# Crystals of space group Fmm2 and their density and mean nearest-neighbour distance

We look at the density and mean nearest-neighbour distance of 12 crystals of space group Fmm2. The numbers are calculated, not measured. The method is PET-MAD-S 1.6, and the program is UPET. The mean atomic mass is not a calculated result. It follows directly from the formula.

| crystal | mean atomic mass (u) | density (g/cm³) | mean nearest-neighbour distance (Å) |
|---|---|---|---|
| Na4Ag3AuTe2Se2 | 85.5 | 5.98 | 2.88 |
| TaWMo | 153.6 | 15.48 | 2.73 |
| ZrTa2NbSi2 | 100.4 | 9.92 | 2.63 |
| CdRh2Ge3 | 89.4 | 8.96 | 2.62 |
| CdAg2SnSe2S2 | 83.6 | 5.29 | 2.51 |
| K2Na2Pb2PN3 | 61.2 | 4.39 | 2.47 |
| CdCu2SnSe2S2 | 72.5 | 5.27 | 2.39 |
| ScAl3Ga4P8 | 40.8 | 3.21 | 2.38 |
| TiZnCu2Se2S2 | 57.8 | 4.73 | 2.32 |
| Ta4CN3 | 97.2 | 14.76 | 2.22 |
| WMo3N4 | 66.0 | 10.85 | 2.17 |
| Al2Ga2P3N | 37.5 | 3.56 | 2.11 |

A higher mean atomic mass usually means a larger mean nearest-neighbour distance in this table. The link is a tendency, not an exact one. An exception appears with Ta4CN3 and K2Na2Pb2PN3. Of the two, Ta4CN3 has the higher mean atomic mass: 97.2 u versus 61.2 u. Its mean nearest-neighbour distance, however, is smaller: 2.22 Å versus 2.47 Å. The mean nearest-neighbour distance is largest for Na4Ag3AuTe2Se2 (2.88 Å). It is smallest for Al2Ga2P3N (2.11 Å).